# Calculated volume per atom and lattice parameter b of crystals of space group P2_1 that contain iridium

For 7 crystals of space group P2_1 that contain iridium, the volume per atom and lattice parameter b given below were calculated at the PET-OMat-S level using UPET 0.3.1.

```
crystal,volume per atom (Å³),b (Å)
PdIrGe2,15.486,4.982
IrRuSiGe,14.462,4.904
Ir2SiGe,14.318,4.844
CoIrGe2,14.146,4.786
Al2CoIr,13.335,4.762
CoIrSiGe,13.303,4.634
CoIrSi2,12.316,4.632
```

The volume per atom ranges from 12.316 Å³ for CoIrSi2 to 15.486 Å³ for PdIrGe2. Sorted by lattice parameter b, the crystals fall in exactly the same order as when sorted by volume per atom. Of the crystals listed, 4 contain cobalt. Their mean volume per atom is 13.275 Å³, while that of the others is 14.755 Å³.